For 14 crystals that contain iodine, the elastic constant C33, elastic constant C13, elastic constant C12 and mean nearest-neighbour distance were calculated with PET-OMat-S using UPET, and the results are collected below.

| crystal | structure | C33 (GPa) | C13 (GPa) | C12 (GPa) | mean nearest-neighbour distance (Å) |
|---|---|---|---|---|---|
| Hf2Sn2PI | P4mm | 177.09 | 51.54 | 80 | 2.87 |
| Ni8PI | P-4 | 159.80 | 125.89 | 135 | 2.21 |
| VHI | P6_3/mmc | 105.99 | 2.69 | 56 | 2.10 |
| NiAgAsI | R3m | 105.26 | 45.70 | 36 | 2.59 |
| La2Co2I | P-6m2 | 96.75 | 21.49 | 44 | 2.84 |
| SrZrPI | R3m | 65.66 | 30.42 | 24 | 2.84 |
| NaLaBiI | P4/mmm | 60.07 | 10.66 | 31 | 3.31 |
| K3BaSe2I | P4/mmm | 46.12 | 5.41 | 10 | 3.38 |
| MnZnPI | P3m1 | 39.20 | −10.10 | 55 | 2.59 |
| Cs2GePbI6 | P4/mmm | 37.09 | 6.75 | 6 | 3.30 |
| Cs2SnPbI6 | P4/m | 35.42 | 9.48 | 13 | 3.35 |
| Cs2MnNiI6 | P-3m1 | 28.96 | 3.67 | 7 | 3.07 |
| Li2IBr | R3m | 27.21 | 10.18 | 12 | 2.60 |
| Cs2MnCoI6 | P-3m1 | 26.44 | 2.91 | 7 | 3.09 |

K3BaSe2I has the largest mean nearest-neighbour distance in the table, at 3.38 Å, and VHI the smallest, at 2.10 Å. Crystals with a higher elastic constant C12 mostly have a smaller mean nearest-neighbour distance.

Hf2Sn2PI and NiAgAsI go against this: Hf2Sn2PI has an elastic constant C12 of 80 GPa and NiAgAsI one of 36 GPa, but the mean nearest-neighbour distance is 2.87 Å for Hf2Sn2PI and 2.59 Å for NiAgAsI, so that of Hf2Sn2PI is larger. The same break in the trend shows up for Cs2SnPbI6 and Cs2MnNiI6. Although Cs2SnPbI6 has the higher elastic constant C12 of the two (13 GPa versus 7 GPa), its mean nearest-neighbour distance (3.35 Å) is larger than that of Cs2MnNiI6 (3.07 Å).